For 10 crystals of space group I-4, the band gap and volume per atom were calculated with PBEsol, using VASP, and the results are collected in the following table.

| crystal | band gap (eV) | volume per atom (Å³) |
|---|---|---|
| Ag2SnPbTe4 | 0.000 | 35.6 |
| ZnCu2GeTe4 | 0.000 | 26.6 |
| LaTiSnO6 | 0.000 | 13.4 |
| CdAu2SiSe4 | 0.000 | 24.8 |
| Be2GeSnSb4 | 0.000 | 26.3 |
| Si9Sn | 0.475 | 21.2 |
| InCu2BTe4 | 0.701 | 25.2 |
| GaCu2BTe4 | 0.748 | 23.9 |
| SrCaTiPbO6 | 1.788 | 12.8 |
| ZrHfSi2O8 | 4.340 | 9.7 |

Of the crystals in the table, 3 contain oxygen. Their mean band gap is 2.043 eV, while that of the remaining crystals is 0.275 eV. The table shows a broad inverse tendency: where the volume per atom is larger, the band gap is usually smaller. InCu2BTe4 departs from this trend. Its volume per atom is larger than that of LaTiSnO6 (25.2 Å³ against 13.4 Å³), yet its band gap is larger (0.701 eV against 0.000 eV).

The band gaps reported here were obtained with PBEsol, which usually gives values smaller than measured ones.